The following table gives band gap and mean nearest-neighbour distance for 12 single layers that contain iodine. The values were obtained with PBE, as implemented in Quantum ESPRESSO 7.5.

\begin{tabular}{lrr}
\hline
crystal & band gap (eV) & mean nearest-neighbour distance (Å) \\
\hline
YCI & 0.000 & 2.259 \\
FeI2 & 0.000 & 2.830 \\
Sr2CuI2O2 & 0.000 & 2.586 \\
WIN & 0.000 & 2.329 \\
AlPd4RuI2 & 0.000 & 2.729 \\
Tl2Pt4Bi3I3 & 1.142 & 2.780 \\
Cr2I5Cl & 1.190 & 2.606 \\
CrI3 & 1.260 & 2.738 \\
InAgI2 & 2.145 & 2.953 \\
InI & 2.155 & 3.245 \\
SnIBr & 2.209 & 3.097 \\
MgCdI4 & 2.294 & 2.971 \\
\hline
\end{tabular}

Among these crystals, the mean nearest-neighbour distance is largest for InI, at 3.245 Å, and smallest for YCI, at 2.259 Å. As a tendency, the mean nearest-neighbour distance is larger for the crystals with a larger band gap. The tendency fails for Cr2I5Cl and FeI2. Although Cr2I5Cl has the larger band gap, 1.190 eV against 0.000 eV, its mean nearest-neighbour distance of 2.606 Å is smaller than the 2.830 Å of FeI2.